The calculations used PBE as implemented in GPAW. They were carried out for 12 crystals of three elements. The table gives the resulting densities of states near the Fermi level. Unlike the other columns, the mean atomic mass is fixed by the formula.

```
crystal            mean atomic mass (u)  DOS within 0.2 eV of the Fermi level (states/eV per atom)
Be3BiSb (Pmm2)                       72                                                       0.12
LiCuSi2 (Cmcm)                       32                                                       0.21
Al2CuRu (P4/mmm)                     55                                                       0.31
Zn6AlBi (R-3m)                       79                                                       0.36
TaSiGe (P3_212)                      94                                                       0.36
ZrTiGe2 (Cmmm)                       71                                                       0.49
FeCuP (P-62m)                        50                                                       0.51
Ni2CuSn (Cmcm)                       75                                                       0.55
AlRu2W (P4/mmm)                     103                                                       0.59
Ni2CuSn (Ama2)                       75                                                       0.62
Sc2GaBi3 (P-6m2)                    131                                                       0.68
Sc2PdPt (Heusler)                    98                                                       0.68
```

Crystals with a higher density of states near the Fermi level mostly have a higher mean atomic mass as well. FeCuP does not fit this pattern when set beside Be3BiSb. Its density of states near the Fermi level is higher, 0.51 states/eV per atom against 0.12 states/eV per atom. Its mean atomic mass is lower, 50 u against 72 u.